The following table collects calculated volume per atom, formation energy and minimum direct gap for 10 crystals that contain gallium. We obtain them with r2SCAN in the unnamed code.

| crystal | structure | volume per atom (Å³) | formation energy (eV/atom) | minimum direct gap (eV) |
|---|---|---|---|---|
| Sc4Ga3N7 | C2/m | 10.6 | -1.3042 | 1.38 |
| ZnGa2SiN4 | I-42m | 10.8 | -0.7990 | 3.01 |
| GaInO3 | R3c | 11.0 | -1.9258 | 2.51 |
| AlGa4N5 | I-4m2 | 11.2 | -0.8383 | 2.58 |
| NaMgGaO3 | C2/c | 11.6 | -2.0886 | 3.08 |
| Ga5In3N8 | P3m1 | 12.9 | -0.3660 | 0.74 |
| Ga7BP8 | Pm | 19.0 | -0.4520 | 1.31 |
| AlGa3AsP3 | Cm | 20.9 | -0.5560 | 1.95 |
| Ga3InP4 | P3m1 | 21.6 | -0.4491 | 1.26 |
| Ga3CuP2Te2 | P-4m2 | 23.6 | -0.3920 | 0.58 |

Crystals with a larger volume per atom mostly have a higher formation energy as well. Compare NaMgGaO3 with ZnGa2SiN4: the volume per atom is 11.6 Å³ for NaMgGaO3 and 10.8 Å³ for ZnGa2SiN4, while the formation energy is -2.0886 eV/atom and -0.7990 eV/atom. So the crystal with the larger volume per atom here has the lower formation energy. Compare ZnGa2SiN4 and GaInO3: the volume per atom is 10.8 Å³ and 11.0 Å³, nearly equal, while the formation energy is -0.7990 eV/atom and -1.9258 eV/atom. Of all entries, Ga3CuP2Te2 has the largest volume per atom, at 23.6 Å³, and Sc4Ga3N7 the smallest volume per atom, at 10.6 Å³. The mean volume per atom is 21.3 Å³ among the 4 crystals that contain phosphorus, compared with 11.3 Å³ among the others. Calculations of this kind do not show whether all of these crystals can be made, and some of them exist only on paper.